# Notes on volume per atom and minimum direct gap in crystals of space group F-43m

Below are 15 crystals of space group F-43m with their volume per atom and minimum direct gap. All values were calculated in GPAW at the PBEsol level.

```
crystal,volume per atom (Å³),minimum direct gap (eV)
SiCO4,13.49,5.838
CsNaGeF6,17.03,5.780
ZnWO4,25.61,5.168
TiSiO4,20.77,4.337
BaSrZrSnO6,13.97,4.240
CaHfSnPbO6,13.50,3.290
SrSeO4,17.31,3.008
CsRbAgBiCl6,30.17,2.632
BaSrMgTeO6,12.87,2.368
BaNaCeBiO6,15.76,2.196
HfTiSnPbO6,12.92,2.003
Al2AsP,21.71,1.296
Hf5SiN8,12.30,1.081
Li2AgSb,17.57,0.225
RbKPtI6,38.10,0.195
```

RbKPtI6 has the largest volume per atom, at 38.10 Å³. Hf5SiN8 has the smallest, at 12.30 Å³. Between the volume per atom and the minimum direct gap there is no clear connection in this set. The 3 crystals that contain hafnium have a mean volume per atom of 12.91 Å³, the others one of 20.36 Å³.